### Table of mean nearest-neighbour distance, layer spacing, energy above the bulk and band gap for sheets that contain selenium

Using PBE+D3(BJ) as implemented in GPAW, the mean nearest-neighbour distance, layer spacing, energy above the bulk and band gap were computed for 18 sheets that contain selenium. The table summarizes these values.

| crystal | form | mean nearest-neighbour distance (Å) | layer spacing (Å) | energy above the bulk (J/m²) | band gap (eV) |
|---|---|---|---|---|---|
| Pt3Te3Se2S | 2 layers | 2.5861 | 14.6749 | 0.9 | 0.0 |
| GeSnBi4Se8 | 2 layers | 2.8283 | 13.1308 | 0.4 | 0.0 |
| GeSnSb4Se8 | 2 layers | 2.7748 | 13.0410 | 0.4 | 0.0 |
| Y2Se3 | 2 layers | 2.7893 | 9.4877 | 0.3 | 1.8 |
| ZnPbTeSe | 4 layers | 2.6924 | 7.9623 | 0.3 | 0.6 |
| ZnSnSe2 | 3 layers | 2.5627 | 7.8300 | 0.4 | 0.0 |
| Zr3TiSe8 | 2 layers | 2.5588 | 7.7248 | 0.4 | 0.2 |
| HfTaTe2Se2 | 2 layers | 2.6821 | 6.3905 | 0.6 | 0.0 |
| Mo4Se7S | 2 layers | 2.4837 | 6.3251 | 0.6 | 1.1 |
| HfTaSe4 | 2 layers | 2.6157 | 6.1007 | 0.6 | 0.0 |
| Mo3SeS5 | 2 layers | 2.4140 | 6.0871 | 0.6 | 1.1 |
| HfSnSe2S2 | 2 layers | 2.6090 | 5.9776 | 0.4 | 0.0 |
| GeSn3Se4S4 | 2 layers | 2.5617 | 5.8960 | 0.4 | 0.4 |
| Hf2VSe2S4 | 2 layers | 2.4847 | 5.8352 | 0.5 | 0.0 |
| VBiSe2S2 | 2 layers | 2.4575 | 5.5338 | 0.5 | 0.0 |
| PtSnSeS3 | 2 layers | 2.4475 | 5.4018 | 0.5 | 1.0 |
| NiSe | 2 layers | 2.3522 | 5.1484 | 0.9 | 0.0 |
| PtSe2 | 2 layers | 2.5181 | 4.9776 | 0.7 | 0.2 |

The largest layer spacing in the table belongs to Pt3Te3Se2S (14.6749 Å), while PtSe2 has the smallest (4.9776 Å). As a rule, though not without exceptions, the crystals whose mean nearest-neighbour distance is larger are also those whose layer spacing is larger. A case that does not fit is that of PtSe2 and Mo3SeS5. The mean nearest-neighbour distance is 2.5181 Å for PtSe2 and 2.4140 Å for Mo3SeS5, and the layer spacing is 4.9776 Å and 6.0871 Å, so the crystal with the larger mean nearest-neighbour distance here has the smaller layer spacing.